Net spin moments per atom outside the frozen 4f shells for a set of crystals of space group Cmcm that contain iron

This table gathers calculated values of net spin moments per atom outside the frozen 4f shells for 16 crystals of space group Cmcm that contain iron. The calculations used PBE and were run in VASP. We list the mean atomic mass for reference. It follows from the formula.

| crystal | net moment per atom, without frozen 4f (μB) | mean atomic mass (u) |
|---|---|---|
| TbFe6Sn6 | 1.00 | 92.79 |
| NdFe6Ge5Sn | 0.92 | 73.94 |
| PrFe6Ge6 | 0.90 | 70.14 |
| TbFe6Ge6 | 0.88 | 71.52 |
| NdFe5P3 | 0.59 | 57.38 |
| DyFeSn2 | 0.27 | 113.94 |
| NdFe2BAs | 0.25 | 68.33 |
| Pr5Ga3Fe2 | 0.24 | 102.54 |
| Er3FeGe3 | 0.20 | 110.79 |
| Tm3Fe2Ge3 | 0.00 | 104.55 |
| TmGa4Fe | 0.00 | 83.94 |
| HoFe2SiC | 0.00 | 63.34 |
| DyZrFeSn4 | 0.00 | 112.06 |
| Ho3FeB7 | 0.00 | 56.94 |
| ErAl10Fe2 | 0.00 | 42.21 |
| SmFe2Ni3P3 | 0.00 | 59.01 |

The mean net spin moment per atom outside the frozen 4f shells comes to 0.58 μB across the 5 crystals that contain germanium, and to 0.21 μB across the others. Here the net spin moment per atom outside the frozen 4f shells and the mean atomic mass appear largely unrelated.